Notes on crystals of space group I422: lattice parameter a, density, minimum direct gap and effective electron mass

The following 6 crystals of space group I422 were calculated with PBEsol. The program was VASP. The table shows their lattice parameter a, density, minimum direct gap and effective electron mass.

```
crystal     a (Å)  density (g/cm³)  minimum direct gap (eV)  electron mass (mₑ)
NaAgB2Se4   7.207              5.4                    1.038               0.141
Al2PbTe4    8.074              5.9                    0.910               0.158
NaAgB2S4    6.873              3.7                    1.868               0.255
KNaAl2Te4   8.321              4.4                    1.477               0.302
CsKH2F4     5.925              3.2                    6.489               0.521
Sr2Hf2TeO5  5.816              7.5                    1.693               0.728
```

A trend is visible. Crystals with a larger minimum direct gap mostly show a larger effective electron mass. Not every pair follows this. NaAgB2Se4 has a minimum direct gap of 1.038 eV, and Al2PbTe4 one of 0.910 eV. The effective electron mass of NaAgB2Se4 is smaller, however, at 0.141 mₑ compared with 0.158 mₑ.